# Band gaps for a set of crystals that contain oxygen

For 8 crystals that contain oxygen, the band gaps were calculated with PBE using SIESTA. The values are given below. Unlike the other columns, the mean atomic mass is taken from the formula rather than from the calculations.

| crystal | structure | band gap (eV) | mean atomic mass (u) |
|---|---|---|---|
| CaMgO2 | P4/mmm | 3.01 | 24.10 |
| Li2MgNb2O7 | I4/mmm | 1.41 | 28.00 |
| Mg2CdO3 | I4/mmm | 1.12 | 34.84 |
| NaSbO3 | Pnma | 1.15 | 38.55 |
| Sr2RuSnO6 | P4/mmm | 0.00 | 49.10 |
| Lu2ScTiO6 | I4/m | 0.00 | 53.88 |
| Ba3ZrNb2O9 | Cmmm | 0.00 | 55.53 |
| La2MoN2O2 | P-6m2 | 0.00 | 61.97 |

Where a crystal has a larger band gap than another, its mean atomic mass is in most cases lower. An exception is found for NaSbO3 and Mg2CdO3: NaSbO3 has the larger band gap of the two (1.15 eV against 1.12 eV), yet its mean atomic mass is higher (38.55 u against 34.84 u). Of the crystals listed, 3 contain magnesium. Their mean band gap is 1.85 eV, against 0.23 eV for the remainder.